For 7 crystals of space group Cmm2 that contain germanium I computed lattice parameter c and mean nearest-neighbour distance at the PBEsol level in GPAW. The table gives the values.

```
crystal      c (Å)  mean nearest-neighbour distance (Å)
SiGeSn2S8   7.2246                               2.3494
Ge2Sn3C3    6.6629                               1.9955
HfGe2SnO8   6.1341                               1.9343
SiGeSn2O8   6.0223                               1.8778
ZrCo5RuGe6  7.7375                               2.4333
SiGeSn2Se8  7.7022                               2.5162
Si3Ge2SnC2  5.3159                               2.0800
```

I find the largest lattice parameter c for ZrCo5RuGe6 (7.7375 Å) and the smallest for Si3Ge2SnC2 (5.3159 Å). In most cases I see a larger mean nearest-neighbour distance go along with a larger lattice parameter c. An exception is HfGe2SnO8: its lattice parameter c (6.1341 Å) is larger than that of Si3Ge2SnC2 (5.3159 Å), yet its mean nearest-neighbour distance (1.9343 Å) is smaller than that of Si3Ge2SnC2 (2.0800 Å). I note that calculations like these cannot tell which of the crystals can be made. Some of them exist only on paper.